# Formation energy and density of crystals of space group C2/m

For 10 crystals of space group C2/m, the formation energy and density were calculated with WC in SIESTA 5.4.2, and the results are collected below. Unlike the other columns, the mean atomic mass is not calculated but taken from the chemical formula.

| crystal | mean atomic mass (u) | formation energy (eV/atom) | density (g/cm³) |
|---|---|---|---|
| Pd3Sb4 | 115.19 | -0.32 | 8.90 |
| Ge5Sn2S7 | 58.93 | -0.38 | 4.65 |
| Ta6C5 | 104.16 | -0.75 | 14.59 |
| HfTiC2 | 62.59 | -0.98 | 9.25 |
| SnPb2O6 | 69.90 | -1.12 | 9.10 |
| ZrHfCN | 73.93 | -1.65 | 10.09 |
| Mn3Zn2O8 | 32.58 | -1.87 | 5.36 |
| ZrTi2N3 | 38.16 | -2.12 | 6.13 |
| Li3AlGa2O6 | 23.60 | -2.35 | 4.47 |
| AlGaO3 | 28.94 | -2.55 | 4.71 |

At -0.32 eV/atom, the formation energy of Pd3Sb4 is the highest in the table. At the other end stands AlGaO3, whose formation energy of -2.55 eV/atom is the lowest. On the whole, the formation energy is higher where the mean atomic mass is higher, although the rule is not strict. One exception is ZrHfCN, which has a higher mean atomic mass than Ge5Sn2S7 (73.93 u against 58.93 u) but a lower formation energy (-1.65 eV/atom against -0.38 eV/atom). A mean formation energy of -1.97 eV/atom belongs to the 4 crystals that contain oxygen, and one of -1.03 eV/atom to all the others.